Table of density of states near the Fermi level and volume per atom for crystals of space group Pmm2

The table below lists density of states near the Fermi level and volume per atom for 8 crystals of space group Pmm2. All values were calculated at the r2SCAN level with the unnamed plane-wave code.

```
crystal      DOS within 0.2 eV of the Fermi level (states/eV per atom)  volume per atom (Å³)
Nb2CuIr                                                           0.80                15.428
NiPtMo2                                                           0.76                14.136
Hf2TiTaSi4                                                        0.51                16.277
Ru2AsTe                                                           0.43                18.109
In2NiCuAg4                                                        0.37                16.584
CdAg5Sn2                                                          0.23                19.462
ZnAg6Si                                                           0.23                16.587
Ga2In2Bi3As                                                       0.06                32.625
```

A higher density of states near the Fermi level mostly goes with a smaller volume per atom in this set. The tendency does not hold for Nb2CuIr compared with NiPtMo2. With a higher density of states near the Fermi level (0.80 states/eV per atom, against 0.76 states/eV per atom for NiPtMo2), Nb2CuIr has a larger volume per atom, 15.428 Å³ against 14.136 Å³. In this table the volume per atom is largest for Ga2In2Bi3As and smallest for NiPtMo2, with values of 32.625 Å³ and 14.136 Å³.